### Densities of states near the Fermi level of crystals that contain nitrogen

Listed here are 9 crystals that contain nitrogen with their densities of states near the Fermi level. The values come from calculations with WC, run in GPAW. Structural relaxation preceded these calculations and was done with PBEsol. The column of mean atomic masses is taken from the formulas and not from the calculations.

| crystal | DOS within 0.2 eV of the Fermi level (states/eV per atom) | mean atomic mass (u) |
|---|---|---|
| Ti2NbCN2 (Imm2) | 0.368 | 38.1 |
| Hf3CN (R-3) | 0.652 | 112.3 |
| Al3SbN2 (P3m1) | 0.169 | 38.5 |
| HfV2N3 (I4/mmm) | 0.600 | 53.7 |
| B4AsPN2 (P1) | 0.138 | 22.1 |
| RuWN2 (P6_3/mmc) | 0.713 | 78.2 |
| TaNb3N4 (Pmmm) | 0.421 | 64.5 |
| HfCr2N3 (I4/mmm) | 0.436 | 54.1 |
| KCuMoN2 (P-4m2) | 0.565 | 45.3 |

- A higher mean atomic mass goes, on the whole, with a higher density of states near the Fermi level.
- TaNb3N4 runs against this tendency: its mean atomic mass of 64.5 u is higher than that of HfV2N3 (53.7 u), yet its density of states near the Fermi level, 0.421 states/eV per atom, is lower than the 0.600 states/eV per atom of HfV2N3.
- In this set the density of states near the Fermi level is highest for RuWN2 (0.713 states/eV per atom) and lowest for B4AsPN2 (0.138 states/eV per atom).